This table collects bulk modulus, volume per atom and elastic constant C44 for 7 crystals of three elements, each calculated with PET-OMat-S+D3(BJ) in UPET.

```
crystal	structure	bulk modulus (GPa)	volume per atom (Å³)	C44 (GPa)
ZnCd2Te3	I-4m2	42.1	32.4	20.35
Al2SbAs	R3m	61.1	25.9	28.26
Lu2HgS4	spinel	70.8	23.9	38.40
VRuSb	half-Heusler	160.9	17.8	40.53
YInN2	R-3m	163.1	13.5	91.60
YScN2	I4_1/amd	175.7	12.9	132.46
YAlN2	P4/mmm	180.9	11.9	146.65
```

At the top of the range in bulk modulus stands YAlN2 with 180.9 GPa. At the bottom stands ZnCd2Te3 with 42.1 GPa. Here the order by bulk modulus is the exact reverse of the order by volume per atom. For the 3 entries that contain yttrium, the mean bulk modulus comes to 173.2 GPa, while the rest come to 83.7 GPa.